LDA calculations in CP2K supply the net spin moments per atom for the 10 crystals that contain iron of this table. Relaxation of the crystal structures was done first, with PBEsol. The column of mean atomic mass is taken from the formula of each crystal.

| crystal | net moment per atom (μB) | mean atomic mass (u) |
|---|---|---|
| FeCo (P2_1/m) | 2.200 | 57.39 |
| Fe7Ni (Pmmm) | 2.261 | 56.20 |
| AlFe6Ge2 (P-62m) | 1.404 | 56.37 |
| FeCo3 (P2/m) | 1.855 | 58.16 |
| FeSiGe (Fmmm) | 0.000 | 52.19 |
| FeAs (Pnma) | 0.000 | 65.38 |
| Fe5Ni3 (C222) | 1.851 | 56.91 |
| Fe4Co (I4/mmm) | 2.358 | 56.46 |
| FeCuSn2O6 (R3) | 0.500 | 45.28 |
| ZnFeCo2 (Heusler) | 1.240 | 59.77 |

With almost equal mean atomic mass, 56.37 u for AlFe6Ge2 and 56.46 u for Fe4Co, the two differ clearly in net spin moment per atom: 1.404 μB against 2.358 μB. In this table, the mean atomic mass and the net spin moment per atom show no clear relation. Crystals that contain cobalt, 4 in number, average 1.913 μB in net spin moment per atom. The remaining ones average 1.003 μB.